### A computational survey of distance to the site's neighbours, maximum gap near the Fermi level and change in volume per atom in point defects in crystals that contain zinc

The table below summarises the distance to the site's neighbours, maximum gap near the Fermi level and change in volume per atom of 14 point defects in crystals that contain zinc. All values were obtained from PBEsol calculations performed in VASP.

| crystal | crystal structure | defect | mean distance to neighbours (Å) | max. gap near the Fermi level (eV) | change in volume (%) |
|---|---|---|---|---|---|
| ZnCu2O4 | I4_1/amd | In-doped, cell of 28 atoms | 2.0704 | 0.278 | 2.498 |
| ZnO | rock salt | Cu-doped, cell of 32 atoms | 2.1358 | 0.279 | 0.079 |
| SrZn2P2 | P-3m1 | Si-doped, cell of 30 atoms | 2.4468 | 0.487 | 0.521 |
| ZnCdSe2 | P3m1 | P-doped, cell of 36 atoms | 2.4252 | 0.529 | -0.857 |
| Zn2SeS | P3m1 | 8.33% Sb | 2.5378 | 0.672 | 0.884 |
| MgZn5O6 | P3m1 | N-doped, cell of 36 atoms | 1.9290 | 0.751 | -0.111 |
| ZnSnO3 | R-3 | 12.5% In | 2.1913 | 1.177 | 2.363 |
| ZnIn4CdS8 | I-4m2 | Hf-doped, cell of 28 atoms | 2.5421 | 1.223 | 0.063 |
| CdZnS2 | P-4m2 | Al-doped, cell of 32 atoms | 2.2975 | 1.415 | -0.098 |
| MgZnO2 | P3m1 | Bi-doped, cell of 32 atoms | 2.2212 | 1.415 | 4.945 |
| ZnS | zinc blende | 12.5% P | 2.2944 | 1.725 | 0.155 |
| MgZn2S3 | P3m1 | Se-doped, cell of 48 atoms | 2.4642 | 2.191 | 0.617 |
| ZnGa2S4 | I-4 | Cd-doped, cell of 35 atoms | 2.5041 | 2.316 | 1.764 |
| Ba2ZnGe2O7 | P-42_1m | Al-doped, cell of 24 atoms | 1.7664 | 3.204 | -0.441 |

No clear relationship between the distance to the site's neighbours and the maximum gap near the Fermi level emerges from this table.